### Data on change in volume per atom and distance to the site's neighbours for point defects in crystals that contain aluminium

Covered here: 7 point defects in crystals that contain aluminium, each with its change in volume per atom and distance to the site's neighbours as calculated by SevenNet-0 in SevenNet 0.13.0.

| crystal | crystal structure | defect | change in volume (%) | mean distance to neighbours (Å) |
|---|---|---|---|---|
| AlCu | P-1 | 6.67% Ag | 2.1 | 2.6576 |
| Al2InPN2 | P3m1 | Ge-doped, cell of 24 atoms | 5.5 | 2.3857 |
| AlGaO3 | Cm | 16.7% Pb | 5.2 | 2.1493 |
| AlIn5N6 | Cm | Sn-doped, cell of 36 atoms | −0.3 | 2.1177 |
| ScAlN2 | Cm | Si-doped, cell of 36 atoms | 0.0 | 2.0533 |
| Al3GaO6 | R3 | Ge-doped, cell of 40 atoms | 0.2 | 1.9805 |
| Al5Ga3N8 | P3m1 | 16.7% Si | −0.6 | 1.8744 |

Values of distance to the site's neighbours range from 1.8744 Å for Al5Ga3N8 with 16.7% Si up to 2.6576 Å for AlCu with 6.67% Ag. Sorting by change in volume per atom shows a tendency: the larger the change in volume per atom, the larger the distance to the site's neighbours, with some departures. For Ge-doped Al3GaO6 (change in volume per atom 0.2 %, distance to the site's neighbours 1.9805 Å) and Sn-doped AlIn5N6 (change in volume per atom −0.3 %, distance to the site's neighbours 2.1177 Å), the tendency fails: the larger change in volume per atom belongs to Ge-doped Al3GaO6, yet its distance to the site's neighbours is smaller.